# Formation energy and volume per atom for crystals that contain titanium

Here we look at 12 crystals that contain titanium. Their formation energy and volume per atom were calculated with PBE, using Quantum ESPRESSO, and are collected in the table. Unlike the other columns, the mean atomic mass comes straight from the formula and not from the calculations.

| crystal | structure | mean atomic mass (u) | formation energy (eV/atom) | volume per atom (Å³) |
|---|---|---|---|---|
| LiTi2Te4 | spinel | 87.6 | -0.714 | 27.7 |
| TiFeSb4 | I422 | 98.5 | -0.120 | 21.2 |
| Ti2Co | antifluorite | 51.6 | -0.030 | 16.2 |
| HfTiSi4 | Amm2 | 56.4 | -0.555 | 15.4 |
| Ti3Mo3Si5 | Cm | 52.0 | -0.325 | 15.3 |
| TiWSi4 | F222 | 57.3 | -0.426 | 13.9 |
| TiNiSi2 | Pmn2_1 | 40.7 | -0.550 | 13.1 |
| Ti2N | I4_1/amd | 36.6 | -1.323 | 12.7 |
| TiO2 | I4_1/amd | 26.6 | -3.060 | 11.7 |
| TiIr2WO8 | Pm | 62.0 | -1.602 | 11.1 |
| Y2TiAlO6 | P4/mmm | 34.9 | -3.039 | 11.0 |
| Ti2O3 | Pnma | 28.7 | -2.872 | 9.2 |

If we order the crystals by formation energy, the volume per atom mostly increases along the list as well. Check Ti3Mo3Si5 and LiTi2Te4 for yourself. Ti3Mo3Si5 has the higher formation energy (-0.325 eV/atom, against -0.714 eV/atom for LiTi2Te4), yet its volume per atom (15.3 Å³) is smaller than that of LiTi2Te4 (27.7 Å³). Another exception is found when we compare TiWSi4 with HfTiSi4. The formation energy of TiWSi4 is higher, -0.426 eV/atom against -0.555 eV/atom, but its volume per atom is smaller: 13.9 Å³ for TiWSi4 and 15.4 Å³ for HfTiSi4. Looking down the formation energy column, the largest value belongs to Ti2Co (-0.030 eV/atom) and the smallest to TiO2 (-3.060 eV/atom).